Calculations with PBEsol in VASP give the change in volume per atom, maximum atomic spin moment and distance to the site's neighbours of the 9 indium-doped crystals listed in the table below.

| crystal | crystal structure | defect | change in volume (%) | max. spin moment of an atom (μB) | mean distance to neighbours (Å) |
|---|---|---|---|---|---|
| Si3SnO8 | C2 | In-doped, cell of 24 atoms | 7.304 | 0.134 | 2.0128 |
| HfTiO4 | Pmc2_1 | In-doped, cell of 24 atoms | 4.962 | 0.276 | 2.0950 |
| Si3Sn3N8 | P-6 | In-doped, cell of 28 atoms | 4.143 | 0.144 | 2.0838 |
| CdSi2SnO7 | C2 | In-doped, cell of 33 atoms | 3.775 | 0.140 | 2.0303 |
| Li2Cr3TeO8 | R-3m | In-doped, cell of 28 atoms | 3.637 | 2.668 | 2.1702 |
| RbSn2P3O12 | R-3 | In-doped, cell of 36 atoms | 2.100 | 0.060 | 2.1305 |
| ZnN2O6 | Pa-3 | In-doped, cell of 36 atoms | 1.251 | 0.067 | 2.1908 |
| NaSn2BiO6 | R3 | In-doped, cell of 30 atoms | 0.757 | 0.153 | 2.1783 |
| PbF2 | Pnma | In-doped, cell of 24 atoms | -1.065 | 0.441 | 2.4142 |

The change in volume per atom tends to run against the distance to the site's neighbours. Crystals whose distance to the site's neighbours is larger mostly show a smaller change in volume per atom, though not in every case. One departure from the rule is found in In-doped HfTiO4, whose distance to the site's neighbours of 2.0950 Å is larger than the 2.0303 Å of In-doped CdSi2SnO7, while its change in volume per atom of 4.962 % is larger than the 3.775 % of In-doped CdSi2SnO7.